The workflow computed density of states near the Fermi level and degree of spin polarisation near the Fermi level for 16 crystals that contain iron. It used PBEsol as the method and SIESTA as the program. The results are collected in the following table. The calculations start from structures that had already been relaxed with PBE. Mean atomic masses are taken from the chemical formulas. They are not outputs of the calculations.

```
crystal    structure  mean atomic mass (u)  DOS within 0.2 eV of the Fermi level (states/eV per atom)  degree of spin polarisation (%)
NaFe2S4         P2/m                  37.6                                                      0.782                             97.3
Fe2CoNi         Cmmm                  57.3                                                      0.899                             59.9
MnFe3Co2      P4/mmm                  56.7                                                      0.831                             22.4
FeMoB2        I4_1md                  43.4                                                      0.450                             30.0
FeCuSO          P3m1                  41.9                                                      0.623                             48.9
Li2MnFeO4      I-4m2                  23.6                                                      0.434                             43.2
FeSb       NiAs type                  88.8                                                      1.056                             50.0
FeGe           P2_13                  64.2                                                      0.872                             71.2
Sr2FeOsO6      Fm-3m                  51.7                                                      0.639                             39.4
TlFeO3          R-3c                  61.6                                                      0.480                             47.4
Fe4Ni           Fmmm                  56.4                                                      0.986                             23.5
MnFeCo2         Immm                  57.2                                                      1.003                              3.4
MnFeCoPd        Amm2                  69.0                                                      0.864                             61.6
MnFe2Co2        Fmmm                  56.9                                                      1.377                             18.5
NbFePb2O6     P4/mmm                  65.9                                                      0.249                             46.7
Fe2CoNiB2       Fmm2                  41.8                                                      0.947                             37.7
```

The highest degree of spin polarisation near the Fermi level in the table is that of NaFe2S4, 97.3 %. The lowest is that of MnFeCo2, 3.4 %. Knowing the degree of spin polarisation near the Fermi level of a crystal in this table says little about its mean atomic mass. Consider the 5 crystals that contain manganese. Their degree of spin polarisation near the Fermi level averages 29.8 %. The remaining crystals average 50.2 %.